# Crystals of two elements: Fermi velocity and density of states near the Fermi level

The table lists the Fermi velocity and density of states near the Fermi level of 14 crystals of two elements, calculated with WC in Elk 10.4.9. A relaxation with r2SCAN provides the crystal structures used here. We obtain the mean atomic mass from the formula, not from the calculations.

| crystal | structure | mean Fermi velocity (×10⁵ m/s) | DOS within 0.2 eV of the Fermi level (states/eV per atom) | mean atomic mass (u) |
|---|---|---|---|---|
| TaNb | Cmmm | 5.3 | 1.45 | 136.9 |
| LaZn | CsCl type | 4.1 | 1.07 | 102.1 |
| CsK | CsCl type | 4.4 | 1.02 | 86.0 |
| Mn2Al | I4/mmm | 2.1 | 0.94 | 45.6 |
| NbRe | Cmmm | 7.1 | 0.58 | 139.6 |
| SiSn | rock salt | 12.8 | 0.54 | 73.4 |
| InP | WC type | 8.6 | 0.48 | 72.9 |
| GeC | rock salt | 7.0 | 0.43 | 42.3 |
| TaSi | Cmmm | 8.3 | 0.41 | 104.5 |
| AgPt | R-3m | 8.3 | 0.41 | 151.5 |
| Al3Ni | Pmmm | 7.6 | 0.40 | 34.9 |
| GaPd | CsCl type | 8.9 | 0.33 | 88.1 |
| MgAg3 | Cu3Au type | 12.0 | 0.29 | 87.0 |
| BP | NiAs type | 10.5 | 0.27 | 20.9 |

- Of all entries, TaNb reaches the highest density of states near the Fermi level (1.45 states/eV per atom), while BP stays at the lowest (0.27 states/eV per atom).
- The density of states near the Fermi level and the Fermi velocity largely move in opposite directions.
- Compare SiSn with Al3Ni: SiSn has the higher density of states near the Fermi level (0.54 states/eV per atom versus 0.40 states/eV per atom) but the higher Fermi velocity (12.8 ×10⁵ m/s versus 7.6 ×10⁵ m/s).
- TaNb and Mn2Al also break the tendency: TaNb has the higher density of states near the Fermi level (1.45 states/eV per atom against 0.94 states/eV per atom), yet its Fermi velocity is higher than that of Mn2Al (5.3 ×10⁵ m/s against 2.1 ×10⁵ m/s).